The table below lists the density of states near the Fermi level and density of 10 crystals that contain tellurium, calculated with PBE+D3(BJ) in GPAW.

```
crystal      structure  DOS within 0.2 eV of the Fermi level (states/eV per atom)  density (g/cm³)
TiSn2Te6         P-3m1                                                       0.57             6.78
ZrWTe2Se2         P3m1                                                       0.45             7.98
Ti2TeSe2S           Cm                                                       0.32             5.38
NbPtTe4           C2/m                                                       0.65             8.64
VTeSe              R3m                                                       0.43             6.64
NiTeSe            P3m1                                                       0.48             7.61
ZrSn2Te3Se3       P3m1                                                       0.32             6.38
ReTeS            P-3m1                                                       0.67             9.67
CdPbTe2          P-6m2                                                       0.04             6.16
SnTeS            P-6m2                                                       0.42             6.14
```

In general, the higher the density of states near the Fermi level, the higher the density, although the trend is not strict. An exception: TiSn2Te6 has a higher density of states near the Fermi level than ZrWTe2Se2 (0.57 states/eV per atom and 0.45 states/eV per atom), but the density of TiSn2Te6, 6.78 g/cm³, is lower than that of ZrWTe2Se2, 7.98 g/cm³.